The table below lists the Poisson's ratio, elastic constant C12 and Young's modulus of 7 crystals that contain oxygen, as calculated with BLYP in SIESTA.

| crystal | Poisson's ratio | C12 (GPa) | Young's modulus (GPa) |
|---|---|---|---|
| TaAgO3 (cubic perovskite) | 0.301 | 99.5 | 234.1 |
| WO3 (P6/mmm) | 0.238 | 81.8 | 268.9 |
| ScGa2BiO6 (R3) | 0.306 | 105.7 | 119.0 |
| LaGa2BiO6 (R3) | 0.276 | 100.9 | 138.1 |
| KTaO3 (cubic perovskite) | 0.224 | 69.3 | 292.9 |
| TiSiO4 (F-43m) | 0.389 | 94.5 | 70.1 |
| NaTaO3 (cubic perovskite) | 0.255 | 70.8 | 276.2 |

An inverse relation between Young's modulus and Poisson's ratio is observed: a higher Young's modulus mostly goes with a lower Poisson's ratio. Compare TaAgO3 and LaGa2BiO6: the Young's modulus is higher for TaAgO3 (234.1 GPa against 138.1 GPa), whereas the Poisson's ratio of TaAgO3 is higher (0.301 against 0.276). This does not follow the tendency. The Poisson's ratios range from 0.224 for KTaO3 to 0.389 for TiSiO4.